# Fermi velocity, mean nearest-neighbour distance and density of states near the Fermi level across crystals that contain cerium

The table lists Fermi velocity, mean nearest-neighbour distance and density of states near the Fermi level for 10 crystals that contain cerium. All values were calculated with PBEsol in VASP 6.6.1.

```
crystal                mean Fermi velocity (×10⁵ m/s)  mean nearest-neighbour distance (Å)  DOS within 0.2 eV of the Fermi level (states/eV per atom)
Ce3Hg (I4/mmm)                                   1.56                                 3.25                                                        3.4
LiCeBi (half-Heusler)                            1.00                                 2.91                                                        2.7
CePt (Cmcm)                                      1.27                                 2.92                                                        3.1
CeC (rock salt)                                  3.02                                 2.56                                                        0.9
CeZn2 (P6/mmm)                                   1.84                                 2.80                                                        2.0
Ce2AsP (R-3m)                                    1.05                                 2.88                                                        2.2
CeN (rock salt)                                  2.36                                 2.49                                                        1.2
CePt (R-3m)                                      3.63                                 2.90                                                        1.5
Ce3Tl (Cu3Au type)                               1.26                                 3.33                                                        3.3
Ce3Sn (Cu3Au type)                               1.44                                 3.31                                                        3.0
```

The trend is positive. A larger mean nearest-neighbour distance usually comes with a higher density of states near the Fermi level. CeC and CeN form an exception. CeC has a larger mean nearest-neighbour distance (2.56 Å against 2.49 Å). Its density of states near the Fermi level is lower all the same (0.9 states/eV per atom against 1.2 states/eV per atom). At the top of the mean nearest-neighbour distance range is Ce3Tl, with 3.33 Å. At the bottom is CeN, with 2.49 Å.